The following table gives calculated values of the net spin moment per atom and band gap for 6 sheets that contain iodine. All calculations were carried out with PBEsol in the unnamed plane-wave code.

```
crystal  net moment per atom (μB)  band gap (eV)
CrIBr2                       0.75           1.37
CrI3                         0.75           1.28
Cr2I5Br                      0.75           1.28
CrIO                         1.00           0.18
MnFeI4                       1.50           0.00
CoPd5I2                      0.48           0.00
```

The net spin moment per atom and the band gap did not show any clear connection here.